Films that contain arsenic: calculated band gap, ionisation energy and electron affinity

Each of the 8 films that contain arsenic in the table was calculated with LDA in GPAW 26.7.0, and the columns give the resulting band gap, ionisation energy and electron affinity. These calculations start from structures relaxed with another method, PBEsol.

```
crystal           crystal structure    film  band gap (eV)  ionisation energy (eV)  electron affinity (eV)
AlGa2As2P(010)                 Imm2   5.9 Å            0.3                     5.5                   5.213
GaInAsN(11-20)                 P3m1   5.6 Å            0.4                     5.3                   4.907
AlGaAsN(11-20)                  R3m   5.3 Å            0.5                     5.1                   4.528
GaTlAsP(11-20)                 P3m1  10.2 Å            0.6                     5.0                   4.409
CaLiGaAs2(11-20)               P3m1   6.2 Å            0.7                     4.6                   3.901
GaAlAs2(110)                 Pmn2_1  10.8 Å            0.9                     5.0                   4.090
Ga2AsP(11-20)                   R3m   7.8 Å            1.0                     5.3                   4.339
Al2GaAs3(11-20)                P3m1   8.0 Å            1.1                     5.3                   4.273
```

Of all entries, AlGa2As2P(010) has the largest electron affinity, 5.213 eV, and CaLiGaAs2(11-20) the smallest, 3.901 eV. As a tendency, electron affinity and band gap move in opposite directions across these crystals. Ga2AsP(11-20) has a larger electron affinity than CaLiGaAs2(11-20) (4.339 eV against 3.901 eV), yet its band gap is larger: 1.0 eV against 0.7 eV.